# The distance to the site's neighbours and change in volume per atom of point defects in crystals that contain tellurium, as calculated

The following table holds calculated values of the distance to the site's neighbours and change in volume per atom for 12 point defects in crystals that contain tellurium. The calculations were done with rev-vdW-DF2 in Quantum ESPRESSO.

| crystal | crystal structure | defect | mean distance to neighbours (Å) | change in volume (%) |
|---|---|---|---|---|
| WMoTe2S2 | P3m1 | Sb-doped, cell of 24 atoms | 2.836 | 3.56 |
| NbMoTeSe3 | P3m1 | Sc-doped, cell of 24 atoms | 2.750 | 1.17 |
| ScGe2SbTe5 | P3m1 | 20% Bi | 2.955 | 1.12 |
| GeSb4Te7 | P-3m1 | Pb-doped, cell of 36 atoms | 3.208 | 0.09 |
| WMoTe2Se2 | P-6m2 | Ta-doped, cell of 24 atoms | 2.598 | 0.05 |
| Te | P3_221 | 5.56% Bi, +1.6% biaxial strain in the (0001) plane | 3.015 | -0.44 |
| Ge2As2Te5 | P-3m1 | 20% Bi | 2.976 | -1.57 |
| Sb4Te5Se | R3m | 6.67% As | 2.780 | -1.77 |
| ZrMoTe4 | P-6m2 | 25% Br | 2.701 | -2.00 |
| Ge2Sb2Te5 | P-3m1 | P-doped, cell of 36 atoms | 2.724 | -2.65 |
| Sn2Sb2Te5 | R3m | 25% Mg | 2.976 | -2.92 |
| WSnTe4 | P-6m2 | 25% Sb | 2.788 | -5.32 |

In this table, the distance to the site's neighbours does not follow the change in volume per atom in any clear way. The mean distance to the site's neighbours is 2.721 Å among the 4 crystals that contain molybdenum and 2.928 Å among the others.